Listed below are 14 crystals of two elements together with their formation energy and density. Each value comes from a calculation with PBEsol in VASP.

| crystal | structure | formation energy (eV/atom) | density (g/cm³) |
|---|---|---|---|
| WMo | Cmme | 0.003 | 14.95 |
| NbPt | R-3m | -0.365 | 14.93 |
| Hf2Si | I4/mcm | -0.799 | 11.75 |
| Cu6Pt | R-3m | -0.021 | 11.29 |
| Fe7Co | P-6m2 | 0.005 | 9.52 |
| Fe4Rh | R-3m | 0.140 | 9.18 |
| LaAg2 | P6/mmm | -0.271 | 8.41 |
| ZrGe2 | Cmcm | -0.698 | 7.37 |
| V4N | Pm-3m | -0.553 | 6.16 |
| BaIn2 | P4/nmm | -0.474 | 6.08 |
| InS | wurtzite | -0.286 | 4.53 |
| Si2Ge3 | R3m | 0.013 | 4.22 |
| Si7Pb | Cm | 0.185 | 3.82 |
| SnO2 | Fddd | -1.294 | 3.64 |

The density does not follow the formation energy in any clear way across this set. Of the crystals in the table, WMo has the highest density, at 14.95 g/cm³, and SnO2 has the lowest, at 3.64 g/cm³.